## Table of band gap, density and volume per atom for crystals of space group P2_1/c that contain oxygen

For 8 crystals of space group P2_1/c that contain oxygen, the band gap, density and volume per atom were computed with PBEsol using VASP, and the results are collected in the following table. No calculation is involved in the mean atomic mass, which is determined by the formula.

| crystal | band gap (eV) | density (g/cm³) | volume per atom (Å³) | mean atomic mass (u) |
|---|---|---|---|---|
| AgO | 0.00 | 7.8 | 13.270 | 61.93 |
| NaNiO2 | 0.00 | 4.8 | 9.783 | 28.42 |
| SbNO | 0.00 | 7.1 | 11.880 | 50.59 |
| WO2 | 0.00 | 12.0 | 9.922 | 71.95 |
| TaPO | 0.00 | 9.0 | 13.972 | 75.97 |
| AgBO2 | 1.06 | 5.5 | 11.319 | 37.67 |
| BiPO4 | 3.82 | 6.8 | 12.286 | 50.66 |
| LiTaO3 | 3.93 | 6.5 | 12.053 | 47.18 |

The densities range from 4.8 g/cm³ for NaNiO2 to 12.0 g/cm³ for WO2. In general, the mean atomic mass is higher where the density is higher.

Compare SbNO and BiPO4: the density is higher for SbNO (7.1 g/cm³ against 6.8 g/cm³), whereas the mean atomic mass of SbNO is lower (50.59 u against 50.66 u). This does not follow the tendency. The lower density of BiPO4 compared with SbNO is explained by its volume per atom of 12.286 Å³, against 11.880 Å³, which outweighs its heavier atoms.